**Formation energy, minimum direct gap and mean nearest-neighbour distance across crystals of space group P4/mmm**

We calculate the formation energy, minimum direct gap and mean nearest-neighbour distance of 8 crystals of space group P4/mmm with PBE in VASP and collect the values in the table below. The mean atomic mass does not come from the calculations. It follows from the formula.

| crystal | formation energy (eV/atom) | minimum direct gap (eV) | mean atomic mass (u) | mean nearest-neighbour distance (Å) |
|---|---|---|---|---|
| Ce3HfO8 | -3.43 | 1.9 | 60.6 | 2.3081 |
| Ba2SrTi3O9 | -3.11 | 2.0 | 43.3 | 2.1555 |
| Ba2Hf3PbO9 | -3.11 | 3.5 | 77.4 | 2.2604 |
| Sr3Zr2PbO9 | -2.72 | 1.5 | 53.1 | 2.2666 |
| ZrAl2PbO6 | -2.52 | 2.6 | 44.8 | 2.0043 |
| Ba2InAgO4 | -1.85 | 1.5 | 70.2 | 2.2590 |
| CsSnI2Cl | -1.19 | 0.5 | 108.2 | 3.2299 |
| Cs2SnPbI6 | -1.09 | 0.9 | 135.3 | 3.4239 |

In most pairs of crystals, the one with the larger mean nearest-neighbour distance has the smaller minimum direct gap. Ba2Hf3PbO9 and Ba2SrTi3O9 go against this tendency: Ba2Hf3PbO9 has the larger mean nearest-neighbour distance (2.2604 Å against 2.1555 Å), yet its minimum direct gap is larger (3.5 eV against 2.0 eV).